Below are elastic constant C11, mean nearest-neighbour distance and elastic constant C44 of 10 crystals that contain iron. All values come from SevenNet-0 calculations in SevenNet 0.13.0.

```
crystal,structure,C11 (GPa),mean nearest-neighbour distance (Å),C44 (GPa)
GaFeSb2O6,R3,123.23,1.968,2.5
HfFePb,P-62m,161.79,2.745,15.9
BaHfFe2Si2,P4mm,118.98,2.543,26.3
LaFeGe,P-62m,57.91,2.729,32.9
Fe4Si3Sn,R3,205.68,2.340,45.5
InFeO3,cubic perovskite,158.52,2.083,49.9
Fe3PdN,Pm-3m,352.99,2.091,60.7
Fe2Co3Cu3,P4mm,205.91,2.428,82.2
Fe3Co2Pt,P4/mmm,183.77,2.509,85.9
AlFeNi6,P4/mmm,283.31,2.493,88.7
```

The elastic constant C11 and the elastic constant C44 largely follow each other: a higher elastic constant C11 usually comes with a higher elastic constant C44. Against this tendency, GaFeSb2O6 has a higher elastic constant C11 than LaFeGe (123.23 GPa against 57.91 GPa) and still a lower elastic constant C44 (2.5 GPa against 32.9 GPa).